This table contains 10 crystals of three elements. Their net spin moments per atom were not taken from experiment but calculated with r2SCAN in VASP. Prior to these calculations, all structures were relaxed with rev-vdW-DF2. The column for the mean atomic mass is derived from the chemical formula of each crystal.

```
crystal    structure  net moment per atom (μB)  mean atomic mass (u)
VMo3Te8        P-6m2                     0.083                 113.3
Re4Te7Se        P3m1                     0.280                 143.1
Mn2Sb2Te5      P-3m1                     1.112                 110.2
MnPSe3          C2/m                     0.000                  64.6
CrSBr           Pmmn                     1.000                  54.7
Ag2ReCl6         R-3                     0.333                  68.3
FeSbO3          P4mm                     0.000                  45.1
FeB2N3           R32                     0.335                  19.9
CrPtTe4         P2/m                     0.462                 126.2
NbFeSe4        P-6m2                     0.315                  77.4
```

The mean atomic mass and the net spin moment per atom appear to be unrelated for the crystals listed here.